Table of minimum direct gaps, crystals that contain zinc

Calculated values of minimum direct gaps follow for 13 crystals that contain zinc. Method: LDA. Program: Quantum ESPRESSO. All geometries come from a prior relaxation with r2SCAN+D3(BJ). Mean atomic mass is included for reference. It is derived from the formula alone.

```
crystal             minimum direct gap (eV)  mean atomic mass (u)
ZnCdH4O4 (P2/m)                       1.933                  24.6
Zn2SO4 (P2/c)                         3.207                  32.4
TiZnAs2S8 (C2)                        0.331                  43.3
ZnGa2S4 (I-42m)                       1.838                  47.6
ZnGa2S4 (I-4)                         2.232                  47.6
ZnSnO2 (Pm)                           0.683                  54.0
ZnIn2S4 (R3m)                         0.209                  60.5
ZnSn7O8 (Pmm2)                        1.375                  64.0
ZnCdBr2Cl2 (Cm)                       3.020                  68.1
ZnSe (zinc blende)                    1.095                  72.2
ZnSe (P4/nmm)                         1.467                  72.2
ZnSe (wurtzite)                       1.133                  72.2
MgZnI4 (P2/m)                         2.231                  99.5
```

No clear link between the mean atomic mass and the minimum direct gap appears in these results.